For 17 crystals of space group R3m, the elastic constant C11, bulk modulus and elastic constant C13 were calculated with SevenNet-l3i5 in SevenNet 0.13.0, and the table gathers the results.

| crystal | C11 (GPa) | bulk modulus (GPa) | C13 (GPa) |
|---|---|---|---|
| Nb2Co7WMo3 | 361.7 | 234.0 | 162.90 |
| Zn5Hg2SeS6 | 90.0 | 60.2 | 40.62 |
| Si9Sn7 | 88.7 | 53.8 | 34.56 |
| GaHgSbSe | 54.1 | 33.8 | 20.84 |
| Ge4Sn5C | 80.3 | 59.6 | 46.00 |
| NiPtRu2Si8 | 166.7 | 157.2 | 154.82 |
| GaIn3Sb2As2 | 63.4 | 40.2 | 26.65 |
| TaVSiC | 246.2 | 190.2 | 180.16 |
| Zr4SeS7 | 67.7 | 38.5 | 21.96 |
| Lu3GaInN5 | 324.2 | 192.1 | 112.00 |
| MgZn3SnO6 | 210.8 | 129.1 | 94.76 |
| In5As2P3 | 92.8 | 53.3 | 30.83 |
| CoCu2Ag | 218.2 | 138.2 | 85.81 |
| CaZnO2 | 128.7 | 89.4 | 60.85 |
| Zr5AlSiC3 | 257.4 | 144.4 | 96.73 |
| SrTiO3 | 248.6 | 120.3 | 53.95 |
| Hf4CrCN4 | 368.5 | 232.8 | 170.19 |

Crystals with a higher bulk modulus tend to have a higher elastic constant C13 as well. One pair that goes against it is Nb2Co7WMo3 and TaVSiC. Although Nb2Co7WMo3 has the higher bulk modulus, 234.0 GPa compared with 190.2 GPa, its elastic constant C13 of 162.90 GPa is lower than the 180.16 GPa of TaVSiC. Compare TaVSiC and Lu3GaInN5: nearly equal in bulk modulus (190.2 GPa and 192.1 GPa), they differ clearly in elastic constant C13 (180.16 GPa and 112.00 GPa).